For 10 crystals that contain oxygen, band gap and elastic constant C12 were calculated with r2SCAN in VASP 6.6.1 and are tabulated below.

```
crystal                    band gap (eV)  C12 (GPa)
BeO (rock salt)                      9.4     229.84
HfO2 (P4_2/mnm)                      4.5     206.36
Ba2NbAlO6 (Fm-3m)                    3.5     127.76
MoSeO (P4/nmm)                       0.0     127.20
CaAs2O6 (P-31m)                      4.4     127.07
TaO (Pm-3m)                          0.0     123.02
NbPbO3 (cubic perovskite)            0.0     119.37
SrFeO3 (cubic perovskite)            0.0      96.83
CaTa2O6 (Fm-3m)                      2.6      84.16
LaO (rock salt)                      0.0      69.89
```

With 229.84 GPa, BeO tops the table in elastic constant C12. At the bottom is LaO, with 69.89 GPa. Where the band gap is larger, the elastic constant C12 is usually higher too. An exception: CaTa2O6 has the larger band gap (2.6 eV against 0.0 eV for MoSeO) but a lower elastic constant C12 (84.16 GPa against 127.20 GPa).